# Calculated electron affinity, ionisation energy and band gap for films that contain scandium

This entry records electron affinity, ionisation energy and band gap of 11 films that contain scandium. The values were calculated with revTPSS, using VASP 6.6.1. The structures used here came from an earlier relaxation with PBE.

```
crystal          crystal structure                     film  electron affinity (eV)  ionisation energy (eV)  band gap (eV)
YSc2GaN4(110)                    –  10 Å, Ga at the surface                   4.422                     4.7            0.3
YSc2InN4(110)                    –  10 Å, In at the surface                   3.694                     4.1            0.4
YSc2AlN4(110)                    –  10 Å, Al at the surface                   4.170                     4.6            0.4
YSc2In2N5(110)                I4mm                    7.0 Å                   3.369                     3.8            0.4
YSc4N5(010)                   Immm                    4.6 Å                   2.628                     3.2            0.5
Lu2Sc2SeO5(001)                  –  12 Å, Se at the surface                   4.417                     4.9            0.5
YScInN3(110)                  I4mm                    9.5 Å                   2.901                     3.7            0.8
ScGaN2(010)                   Pmmn                    6.7 Å                   2.482                     4.1            1.7
Sc2GaN3(10-10)               P-3m1                    5.5 Å                   3.210                     5.3            2.0
MgScGaO4(11-20)                R3m                    8.3 Å                   2.579                     5.7            3.2
LuScO3(001)                      –   12 Å, O at the surface                   1.998                     6.1            4.1
```

The electron affinity ranged from 1.998 eV for LuScO3(001) to 4.422 eV for YSc2GaN4(110). A tendency showed between electron affinity and band gap: as one rose, the other mostly fell. The comparison of Lu2Sc2SeO5(001) with YSc2In2N5(110) ran the other way. With 4.417 eV against 3.369 eV, Lu2Sc2SeO5(001) had the larger electron affinity, yet its band gap of 0.5 eV was larger than the 0.4 eV of YSc2In2N5(110). YSc4N5(010) and MgScGaO4(11-20) had nearly the same electron affinity (2.628 eV and 2.579 eV) but clearly different band gap: 0.5 eV against 3.2 eV.